The table below gives the surface energy, band gap, ionisation energy and mean nearest-neighbour distance of 9 films that contain beryllium. All values were calculated with PBEsol in the unnamed code.

```
crystal           crystal structure    film  surface energy (J/m²)  band gap (eV)  ionisation energy (eV)  mean nearest-neighbour distance (Å)
Be2CdHgS4(11-20)               P3m1   3.7 Å                   0.17          2.404                     6.1                               2.1697
Zn4BeTe2Se3(100)               Imm2   8.1 Å                   0.35          1.738                     5.3                               2.3937
ZnBeTe2(110)                  I-42d  10.3 Å                   0.42          1.661                     5.2                               2.4482
ZnBeS2(11-20)                   R3m   5.4 Å                   0.59          2.243                     6.3                               2.0975
BeAg2SnSe4(100)                 I-4   8.8 Å                   0.61          0.794                     4.8                               2.3502
BeAg2SnS4(100)                  I-4   8.4 Å                   0.75          1.203                     5.2                               2.2038
BeSnP2(110)                   I-42d   9.5 Å                   1.01          0.389                     5.2                               2.2321
BeInN(001)                     Cmce   5.0 Å                   1.47          0.856                     4.3                               1.7678
BeO(101)                   P4_2/mnm   4.6 Å                   1.69          5.338                     7.2                               1.5217
```

On the whole, a higher ionisation energy goes together with a larger band gap in this table. The tendency does not hold for BeSnP2(110) and BeInN(001). With 5.2 eV against 4.3 eV, BeSnP2(110) has the higher ionisation energy, but with 0.389 eV against 0.856 eV, its band gap is smaller. If we separate the 3 crystals that contain tin from the rest, their mean band gap is 0.795 eV, against 2.373 eV for the rest.